## Table of maximum gap near the Fermi level and distance to the site's neighbours for point defects in crystals that contain tantalum

Maximum gap near the Fermi level and distance to the site's neighbours, calculated with PBE in Quantum ESPRESSO, for 12 point defects in crystals that contain tantalum. Values are below.

| crystal | crystal structure | defect | max. gap near the Fermi level (eV) | mean distance to neighbours (Å) |
|---|---|---|---|---|
| K2TaNbO6 | Fm-3m | Ca-doped, cell of 30 atoms | 1.78 | 2.7906 |
| Li2TaNbO6 | R3 | Cd-doped, cell of 40 atoms | 3.10 | 2.3611 |
| NaLiTaNbO6 | R3 | Zn-doped, cell of 40 atoms | 2.93 | 2.2556 |
| K2TaBiO6 | Fm-3m | H-doped, cell of 30 atoms | 1.82 | 2.1222 |
| LaTaO4 | P2_1/c | Zr-doped, cell of 24 atoms | 3.72 | 2.1060 |
| Ba2LaTaO6 | R-3 | 16.7% N | 2.08 | 2.0648 |
| LaYTa2O8 | P2 | W-doped, cell of 24 atoms | 2.96 | 2.0264 |
| LuScTa2O8 | P2 | Nb-doped, cell of 24 atoms | 3.83 | 2.0234 |
| LiTaO3 | R3c | Nb-doped, cell of 40 atoms | 3.64 | 2.0110 |
| TaNbO5 | Pmc2_1 | 5% N | 1.20 | 2.0067 |
| Y2TaNbO8 | C2 | 12.5% N | 2.43 | 1.9858 |
| Ba2YTaO6 | Fm-3m | W-doped, cell of 40 atoms | 2.90 | 1.9839 |

Distance to the site's neighbours runs from 1.9839 Å for W-doped Ba2YTaO6 up to 2.7906 Å for Ca-doped K2TaNbO6. Sorting by maximum gap near the Fermi level says little about distance to the site's neighbours here. Split the table. The 5 crystals that contain niobium have a mean distance to the site's neighbours of 2.2800 Å. The remaining ones have 2.0482 Å.